## Poisson's ratio, volume per atom and minimum optical phonon frequency computed for crystals of space group P2/m that contain nickel

The Poisson's ratio, volume per atom and minimum optical phonon frequency given here for 10 crystals of space group P2/m that contain nickel are results of PET-OMat-S calculations carried out with UPET 0.3.1.

\begin{tabular}{lrrr}
\hline
crystal & Poisson's ratio & volume per atom (Å³) & min. optical phonon at Γ (cm⁻¹) \\
\hline
Al5Co2NiIr2 & 0.2952 & 12.6 & 106.24 \\
AlCo3Ni4 & 0.3020 & 11.1 & 140.81 \\
Mn2FeNi & 0.1649 & 11.1 & 107.82 \\
NiIrRu2Si8 & 0.3752 & 14.9 & 59.43 \\
Co4NiCu2Ir & 0.3066 & 11.7 & 79.87 \\
Fe2Co2NiPd3 & 0.2679 & 13.0 & 39.37 \\
MnFe2Ni3 & 0.2633 & 11.4 & 112.75 \\
Al5Ni & 0.3426 & 14.9 & 93.28 \\
Al2NiCu & 0.3281 & 13.0 & 119.86 \\
Ni4Hg3Sn3 & 0.3433 & 18.3 & 45.43 \\
\hline
\end{tabular}

- The Poisson's ratio mostly increases along with the volume per atom.
- This does not hold for Fe2Co2NiPd3 and Co4NiCu2Ir. The volume per atom of Fe2Co2NiPd3 is larger, 13.0 Å³ against 11.7 Å³, while its Poisson's ratio is lower, 0.2679 against 0.3066.
- The Poisson's ratio ranges from 0.1649 for Mn2FeNi to 0.3752 for NiIrRu2Si8.